For 12 crystals of four elements we now have formation energy and mean nearest-neighbour distance, calculated at the r2SCAN level in VASP 6.6.1. They are all in the table.

| crystal | structure | formation energy (eV/atom) | mean nearest-neighbour distance (Å) |
|---|---|---|---|
| Y3AlInN5 | Cm | -1.370 | 2.105 |
| NbVW2Si5 | Cm | -0.242 | 2.621 |
| Zr2SnPb3O9 | Amm2 | -2.384 | 2.105 |
| MgZnSn2O4 | Cmmm | -1.283 | 2.143 |
| Lu2TaNbO8 | Immm | -3.395 | 2.014 |
| Sc6AlIn3N10 | Amm2 | -1.378 | 2.196 |
| TaNbAg2O6 | C2 | -2.141 | 1.990 |
| KAgSnF6 | F-43m | -2.508 | 2.146 |
| Sc4AlInN6 | C2/m | -1.634 | 2.172 |
| V3Cu2TeS6 | P-62m | -0.785 | 2.329 |
| GaSbAsP | R3m | -0.048 | 2.492 |
| La2TaNbO8 | C2 | -3.526 | 1.982 |

There is a general tendency for a higher formation energy to come with a larger mean nearest-neighbour distance. Compare Y3AlInN5 with KAgSnF6: formation energy is -1.370 eV/atom and -2.508 eV/atom, mean nearest-neighbour distance is 2.105 Å and 2.146 Å. So Y3AlInN5 has the higher formation energy but the smaller mean nearest-neighbour distance. MgZnSn2O4 and Sc6AlIn3N10 are another exception: MgZnSn2O4 has the higher formation energy (-1.283 eV/atom against -1.378 eV/atom), yet its mean nearest-neighbour distance is smaller than that of Sc6AlIn3N10 (2.143 Å against 2.196 Å). Among the crystals, 3 contain tantalum. Their mean formation energy is -3.021 eV/atom, against -1.292 eV/atom for the remaining ones. The formation energy of GaSbAsP is highest in the table at -0.048 eV/atom, while that of La2TaNbO8 is lowest at -3.526 eV/atom.